Table of elastic constant C44, Debye temperature and longitudinal speed of sound for crystals of two elements

We calculated the elastic constant C44, Debye temperature and longitudinal speed of sound of 15 crystals of two elements with PET-OMat-S in UPET. The table collects the results.

| crystal | structure | C44 (GPa) | elastic Debye temperature (K) | longitudinal speed of sound (km/s) |
|---|---|---|---|---|
| FeNi | P4/mmm | 121.6 | 469.8 | 5.793 |
| SrO | rock salt | 54.4 | 426.3 | 5.673 |
| InN | zinc blende | 79.8 | 380.1 | 5.400 |
| ZrH2 | I4/mmm | 22.9 | 332.5 | 5.382 |
| LiCl | rock salt | 25.9 | 403.9 | 5.359 |
| NbMn | R-3m | 29.1 | 246.8 | 5.256 |
| Fe2Ni | I4/mmm | 76.6 | 360.0 | 5.228 |
| NbOs2 | cubic Laves | 121.0 | 318.2 | 5.135 |
| Zr3Hf | Cu3Au type | 43.6 | 232.7 | 3.972 |
| NiSe | zinc blende | 9.6 | 129.8 | 3.944 |
| MnPd4 | I4/mmm | 77.7 | 284.8 | 3.773 |
| ZnTe | rock salt | 22.7 | 232.6 | 3.737 |
| Au7Pt | Fm-3m | 25.3 | 120.8 | 3.036 |
| LaSm | R-3m | 12.1 | 142.6 | 2.576 |
| PtPb2 | I4/mcm | 7.5 | 111.7 | 2.425 |

The Debye temperature is highest for FeNi (469.8 K) and lowest for PtPb2 (111.7 K). As a tendency, a higher longitudinal speed of sound is found together with a higher Debye temperature.

One exception is NbOs2, whose Debye temperature (318.2 K) is higher than that of NbMn (246.8 K) while its longitudinal speed of sound (5.135 km/s) is lower than that of NbMn (5.256 km/s). The same holds for MnPd4 and Zr3Hf: although the Debye temperature of MnPd4 (284.8 K) is higher than that of Zr3Hf (232.7 K), the longitudinal speed of sound of MnPd4 (3.773 km/s) is lower than that of Zr3Hf (3.972 km/s).